**Crystals of three elements compared by mean nearest-neighbour distance, minimum optical phonon frequency and formation energy**

For 8 crystals of three elements we calculated the mean nearest-neighbour distance, minimum optical phonon frequency and formation energy with PET-OMAD-S, using UPET 0.3.1. The results are collected in the table below. The mean atomic mass in the table is not a calculated result. It follows directly from the formula.

| crystal | mean atomic mass (u) | mean nearest-neighbour distance (Å) | min. optical phonon at Γ (cm⁻¹) | formation energy (eV/atom) |
|---|---|---|---|---|
| Lu2ScZn9 (P-3m1) | 82 | 2.845 | 42.8 | -0.20 |
| HfTa3Si4 (Pmmm) | 104 | 2.592 | -88.8 | -0.35 |
| InAgS2 (I-42d) | 72 | 2.487 | 34.5 | -0.43 |
| Ga3BiP2 (I-4m2) | 80 | 2.435 | 54.3 | -0.17 |
| SiPbP2 (I-42d) | 74 | 2.415 | 38.1 | -0.01 |
| PtIrSi2 (Pmn2_1) | 111 | 2.401 | 58.8 | -0.77 |
| Zn5SeS4 (Cm) | 53 | 2.329 | 64.7 | -0.79 |
| CaAl2C2 (P-3m1) | 24 | 2.177 | 198.1 | -0.25 |

Sorting by minimum optical phonon frequency and by mean nearest-neighbour distance gives broadly opposite orders, since crystals with a higher minimum optical phonon frequency tend to have a smaller mean nearest-neighbour distance. A counterexample: Lu2ScZn9 (minimum optical phonon frequency 42.8 cm⁻¹, mean nearest-neighbour distance 2.845 Å) and InAgS2 (minimum optical phonon frequency 34.5 cm⁻¹, mean nearest-neighbour distance 2.487 Å). The minimum optical phonon frequency of Lu2ScZn9 is higher, yet its mean nearest-neighbour distance is larger.

The phonon frequencies are listed in the table. Where a value is negative, the frequency is in fact imaginary, and the structure is not stable in the form shown.